Calculations with PET-OMat-S in UPET yield the shear modulus, elastic constant C44 and bulk modulus of the 11 crystals that contain aluminium in the table.

```
crystal             shear modulus (GPa)  C44 (GPa)  bulk modulus (GPa)
ScAl3N4 (Pm-3m)                   174.8     219.25              220.57
NbAlRhW (P4mm)                     16.2       3.07              189.64
Al3CoNiIr (P4mm)                   93.5     121.71              182.58
Ta6AlGa (Pm-3)                     43.9      49.55              179.64
Al3CdNi12 (P4/mmm)                 71.9     106.51              173.13
TiAlAgRu (I-4m2)                   28.9      58.55              155.28
Cr4AlSnC2 (P-6m2)                  67.8      51.43              142.44
LiAl2Ir (Heusler)                  60.7     107.03              135.25
Al2GaAsN2 (I-4m2)                  53.8      80.98              119.00
Al3Rh (R-3m)                       54.8      51.77              104.44
ZnAlSbTe (R3m)                     25.6      23.11               45.66
```

The elastic constant C44 and the shear modulus tend to increase together across the table. A counterexample is Al2GaAsN2, whose elastic constant C44 of 80.98 GPa is higher than the 51.43 GPa of Cr4AlSnC2, while its shear modulus, 53.8 GPa, is lower than the 67.8 GPa found for Cr4AlSnC2. In the table, the highest elastic constant C44 belongs to ScAl3N4 (219.25 GPa) and the lowest elastic constant C44 to NbAlRhW (3.07 GPa).